Crystals of space group P4/mmm: Fermi velocity and density

Here you find 16 crystals of space group P4/mmm with their Fermi velocity and density, all calculated with PBEsol using GPAW.

```
crystal  mean Fermi velocity (×10⁵ m/s)  density (g/cm³)
V2FeAu                            2.425             10.9
V2MnCo                            2.575              7.7
VO2F                              3.038              3.4
VCd2Ge                            3.170              8.3
Ti2MnRh                           3.288              7.8
NbAl2Co                           3.516              6.0
V3Mo                              3.750              7.6
Y2CoAg                            4.158              7.0
CuPbO2                            4.525              9.3
GaHgRe2                           4.726             17.0
NiCu3                             4.987              9.3
AgMo                              5.895             10.8
AlTlAs2                           8.596              7.4
ZrTaCN                            8.893             10.8
MgPbBi2                           9.444              9.6
ZnSiSb2                          10.527              6.7
```

Of all entries, GaHgRe2 has the highest density, at 17.0 g/cm³, and VO2F the lowest, at 3.4 g/cm³. The Fermi velocity and density columns show no clear relation to each other.